## Computed formation energy, band gap and density of crystals that contain zinc

We calculated formation energy, band gap and density for 8 crystals that contain zinc with LDA in SIESTA, and the results are collected in the table below.

| crystal | structure | formation energy (eV/atom) | band gap (eV) | density (g/cm³) |
|---|---|---|---|---|
| Hf2Zn2GeO8 | C2/m | -2.70 | 2.7 | 7.7 |
| Zn2SnSe3 | Immm | -0.38 | 0.0 | 6.5 |
| ZnGeO3 | C2/m | -1.85 | 1.8 | 6.1 |
| Zn3CdSe4O12 | P-1 | -1.30 | 3.2 | 6.0 |
| ZnCuO2 | P3m1 | -1.24 | 0.0 | 6.0 |
| CaZnGeSb2 | P-6m2 | -0.19 | 0.0 | 5.1 |
| ZnCu3S4 | P-43m | -0.36 | 0.0 | 4.6 |
| Ca4Mg7Zn | Amm2 | -0.14 | 0.0 | 2.2 |

- Sorting by density mostly sorts by formation energy in reverse: crystals with a higher density generally show a lower formation energy.
- Compare Zn2SnSe3 with Zn3CdSe4O12: Zn2SnSe3 has the higher density, 6.5 g/cm³ against 6.0 g/cm³, and still its formation energy is higher, -0.38 eV/atom against -1.30 eV/atom.
- Crystals that contain oxygen (4 of them) average 6.5 g/cm³ in density, compared with 4.6 g/cm³ for the remainder.
- Of all the crystals listed, Hf2Zn2GeO8 has the highest density (7.7 g/cm³) and Ca4Mg7Zn the lowest (2.2 g/cm³).